### Table of density and formation energy for crystals of three elements

Using MACE 0.3.16 and MACE-MPA-0, we calculated the density and formation energy of 13 crystals of three elements, and the table that follows lists them for each crystal.

\begin{tabular}{lrr}
\hline
crystal & density (g/cm³) & formation energy (eV/atom) \\
\hline
Na4SeO5 (P-1) & 3.16 & -1.444 \\
NaBiO2 (C2/m) & 6.11 & -1.409 \\
HgGeN2 (P3m1) & 8.76 & 0.600 \\
MgSnS2 (Pmm2) & 3.96 & -0.838 \\
TaNb3C4 (Pm-3m) & 9.27 & -0.572 \\
Hf5TiN6 (P4/mmm) & 12.45 & -1.803 \\
CoNiSi4 (P4/mmm) & 4.84 & -0.446 \\
Al2CoNi (P4/mmm) & 6.04 & -0.626 \\
Al4CdCo (Pmma) & 4.69 & -0.182 \\
Ti4CN (I-4m2) & 4.59 & -0.989 \\
BaTiSe3 (Amm2) & 5.27 & -1.435 \\
Pb4Sb2O (I4/mmm) & 8.92 & -0.266 \\
FeMoSi2 (P2\_1) & 6.64 & -0.362 \\
\hline
\end{tabular}

For this set of crystals, the density neither rises nor falls in any recognisable way with the formation energy. A mean density of 8.60 g/cm³ is found for the 3 crystals that contain nitrogen, against 5.89 g/cm³ for all the others.